### Results for crystals that contain tellurium: band gap, density and mean nearest-neighbour distance

This entry records the band gap, density and mean nearest-neighbour distance of 8 crystals that contain tellurium. The values came from optPBE-vdW calculations run in VASP. Mean atomic mass was not a result of the runs. It was worked out from each formula.

| crystal | structure | band gap (eV) | mean atomic mass (u) | density (g/cm³) | mean nearest-neighbour distance (Å) |
|---|---|---|---|---|---|
| Mg5CdTe6 | P31m | 2.02 | 83.29 | 4.0 | 2.82 |
| SrCa2Te3 | C2/c | 1.71 | 91.76 | 4.4 | 3.21 |
| SrCa2Te3 | Immm | 1.70 | 91.76 | 4.4 | 3.21 |
| WTe2 | P6_3/mmc | 0.90 | 146.35 | 9.0 | 2.76 |
| Cu2GeTe3 | Imm2 | 0.00 | 97.09 | 5.7 | 2.61 |
| ZrMoTe2S2 | P-6m2 | 0.00 | 84.42 | 5.9 | 2.72 |
| ZnAgAuGeTe4 | P2 | 0.00 | 119.16 | 6.2 | 2.71 |
| SnTe2 | CdI2 type | 0.00 | 124.64 | 6.3 | 3.11 |

The table showed a tendency for the density to be lower in crystals whose band gap was larger. One case ran the other way: WTe2, with the larger band gap (0.90 eV against 0.00 eV for Cu2GeTe3), had a density of 9.0 g/cm³, higher than the 5.7 g/cm³ of Cu2GeTe3.